**Density of states near the Fermi level, mean nearest-neighbour distance and density computed for crystals that contain copper**

What follows are calculated density of states near the Fermi level, mean nearest-neighbour distance and density for 10 crystals that contain copper. I did the calculations in GPAW at the MS2 level.

| crystal | DOS within 0.2 eV of the Fermi level (states/eV per atom) | mean nearest-neighbour distance (Å) | density (g/cm³) |
|---|---|---|---|
| Cu2C (antifluorite) | 0.5 | 2.1350 | 7.71 |
| CuPd (CsCl type) | 1.0 | 2.5680 | 10.82 |
| ZnCu2Ge (Heusler) | 0.3 | 2.5745 | 8.38 |
| Cu2TeSe (P-6m2) | 0.5 | 2.5977 | 7.69 |
| Zr3Al3Cu2Pt (P-62m) | 0.5 | 2.6065 | 7.44 |
| MgCu2Ge (Heusler) | 0.2 | 2.6255 | 6.68 |
| Ti2TaCu3 (P3m1) | 1.1 | 2.6490 | 8.89 |
| CsCuCl3 (P6_3/mmc) | 0.7 | 2.6727 | 3.74 |
| LaCu2 (P6/mmm) | 0.6 | 2.6874 | 7.30 |
| ScCu (CsCl type) | 0.7 | 2.8001 | 5.33 |

As far as I can see, mean nearest-neighbour distance tends to drop as density rises in this set. Ti2TaCu3 and Cu2TeSe don't fit the trend. Although Ti2TaCu3 has the higher density (8.89 g/cm³ versus 7.69 g/cm³), its mean nearest-neighbour distance is larger: 2.6490 Å against 2.5977 Å. The mean nearest-neighbour distance ranges from 2.1350 Å for Cu2C up to 2.8001 Å for ScCu.